**Calculated degree of spin polarisation near the Fermi level, maximum atomic spin moment and density of states near the Fermi level of crystals of three elements**

Degree of spin polarisation near the Fermi level, maximum atomic spin moment and density of states near the Fermi level, calculated with revPBE in SIESTA, for 12 crystals of three elements. Values are below. Before these runs, all structures were relaxed with PBE.

| crystal | degree of spin polarisation (%) | max. spin moment of an atom (μB) | DOS within 0.2 eV of the Fermi level (states/eV per atom) |
|---|---|---|---|
| Co3Ni2Pt3 (R3m) | 67.99 | 1.95 | 1.21 |
| FeNi6Pt (Fm-3m) | 71.38 | 3.00 | 1.16 |
| FeCoNi2 (F-43m) | 71.97 | 2.81 | 1.13 |
| MnCoNi6 (P4/mmm) | 67.08 | 3.31 | 1.12 |
| CoPd2Pt (Cm) | 58.72 | 2.12 | 1.11 |
| VPd2Pb (Heusler) | 56.39 | 2.49 | 1.03 |
| Fe3Co2Ni (P4/mmm) | 71.21 | 2.81 | 1.01 |
| FeCoPd2 (Cm) | 67.09 | 3.10 | 0.79 |
| FePdPt (P3m1) | 54.30 | 3.12 | 0.76 |
| MnFe3Co2 (P4/mmm) | 30.41 | 2.81 | 0.73 |
| CrFeB2 (I4_1md) | 14.35 | 1.62 | 0.54 |
| AlFe2B2 (Cmmm) | 4.11 | 1.39 | 0.31 |

Trend: higher density of states near the Fermi level, higher degree of spin polarisation near the Fermi level. It holds for most rows, not all. One case that does not fit: MnCoNi6 against Fe3Co2Ni. The density of states near the Fermi level of MnCoNi6 is higher (1.12 states/eV per atom against 1.01 states/eV per atom). Its degree of spin polarisation near the Fermi level is lower (67.08 % against 71.21 %). Density of states near the Fermi level runs from 0.31 states/eV per atom for AlFe2B2 up to 1.21 states/eV per atom for Co3Ni2Pt3. Mean density of states near the Fermi level for the 5 crystals that contain nickel: 1.13 states/eV per atom. For the rest: 0.75 states/eV per atom.